This section collects mean nearest-neighbour distance and surface energy for 7 films that contain oxygen. The values are results of rigid-ion Morse calculations carried out with LAMMPS.

| crystal | crystal structure | film | mean nearest-neighbour distance (Å) | surface energy (J/m²) |
|---|---|---|---|---|
| Mg2ZnO3(10-10) | P-3m1 | 7.8 Å | 1.9682 | 2.768 |
| ZnO(10-10) | wurtzite | 5.6 Å | 1.9060 | 1.212 |
| SnO2(100) | P4_2/nmc | 7.2 Å | 2.0178 | 1.753 |
| MgSiO3(11-20) | R3c | 4.9 Å | 1.7552 | 1.675 |
| CaO(001) | rock salt | 7.2 Å | 2.3874 | 0.814 |
| CaLi2SiO4(100) | I-42m | 12.6 Å | 1.7880 | 1.250 |
| MnO(110) | rock salt | 9.4 Å | 2.1655 | 1.733 |

The surface energy ranges from 0.814 J/m² for CaO(001) to 2.768 J/m² for Mg2ZnO3(10-10). In this table, the mean nearest-neighbour distance and the surface energy show no clear relation to each other.